Calculated volume per atom and density for crystals with the cubic perovskite structure

The following 9 crystals with the cubic perovskite structure were calculated with PBE. The program was the unnamed code. The table shows their volume per atom and density. The mean atomic mass in the table was not computed. It is fixed by the chemical formula.

```
crystal	volume per atom (Å³)	density (g/cm³)	mean atomic mass (u)
NaSrBr3	42.4	2.7	70
KSrBr3	42.9	2.8	73
NaMgF3	12.4	2.8	21
CsPbBr3	43.3	4.5	116
YTaSe3	25.1	6.7	101
NbInS3	22.8	4.4	61
YGaS3	20.6	4.1	51
NaMgBr3	30.0	3.2	57
RbSrBr3	43.2	3.2	83
```

Crystals with a larger volume per atom tend to have a higher mean atomic mass as well. The rule is not strict. Compare NaSrBr3 and YTaSe3. The volume per atom of NaSrBr3 is larger, at 42.4 Å³ against 25.1 Å³. Yet its mean atomic mass is lower: 70 u against 101 u. Consider the 5 crystals that contain bromine. Their mean volume per atom is 40.4 Å³. The remaining crystals average 20.2 Å³.